## Results for crystals with the half-Heusler structure: minimum direct gap and lattice parameter a

The table lists minimum direct gap and lattice parameter a for 7 crystals with the half-Heusler structure, calculated with rVV10 in Quantum ESPRESSO.

```
crystal,minimum direct gap (eV),a (Å)
LiZnN,0.42,4.9500
TiCoSb,1.67,5.9264
TiPtSi,1.70,5.9340
LiGaSi,0.83,5.9342
LiAlSi,1.80,5.9613
HfPtSi,1.96,6.1513
LiInSi,0.27,6.3080
```

No clear connection between minimum direct gap and lattice parameter a can be seen among these crystals. The lattice parameter a ranges from 4.9500 Å for LiZnN to 6.3080 Å for LiInSi.